Computed net spin moments per atom for crystals of three elements

I've put the net spin moments per atom of 12 crystals of three elements into the table below. The figures come from HSE03 calculations run in the unnamed code. The structures had already been relaxed with PBE before any of these calculations. The mean atomic masses come straight from the chemical formulae rather than from the calculations.

```
crystal   structure  net moment per atom (μB)  mean atomic mass (u)
Mn3CrTe4       C2/m                     0.125                 90.90
Cs2MoCl6      Fm-3m                     0.222                 63.83
Co2RuO4        Imma                     0.393                 40.42
NdAgO2     I4_1/amd                     0.750                 71.03
FePO4        P3_121                     0.833                 25.14
TiVO4        Pmn2_1                     0.167                 27.13
TiNiO3          R-3                     0.400                 30.91
Co2PtO4        Imma                     0.857                 53.85
CoW2Si        F-43m                     0.251                113.67
Co2SiO4      spinel                     0.857                 29.99
CrAsO4          I-4                     0.500                 31.82
CoRe2Si       F-43m                     0.539                114.86
```

As far as this table goes, knowing the net spin moment per atom of a crystal tells you little about its mean atomic mass. The mean net spin moment per atom is 0.595 μB for the 8 crystals that contain oxygen and 0.284 μB for all the others.